A table of band gap and bulk modulus for crystals of space group P4/nmm that contain arsenic

For 6 crystals of space group P4/nmm that contain arsenic, we calculated the band gap and bulk modulus using PBEsol as implemented in GPAW 26.7.0, and the results are collected here. With PBEsol, calculated band gaps tend to come out smaller than measured values.

<table>
<tr><th>crystal</th><th>band gap (eV)</th><th>bulk modulus (GPa)</th></tr>
<tr><td>KMgAs</td><td>1.22</td><td>29.26</td></tr>
<tr><td>Li6SbAs</td><td>0.89</td><td>36.93</td></tr>
<tr><td>NaMnAs</td><td>0.23</td><td>42.04</td></tr>
<tr><td>NaTiAs</td><td>0.00</td><td>45.10</td></tr>
<tr><td>BaHgAsF</td><td>0.00</td><td>50.30</td></tr>
<tr><td>WSiAs</td><td>0.00</td><td>186.29</td></tr>
</table>

WSiAs shows the highest bulk modulus in the table, at 186.29 GPa, while KMgAs shows the lowest, at 29.26 GPa. Crystals with a higher bulk modulus tend to have a smaller band gap.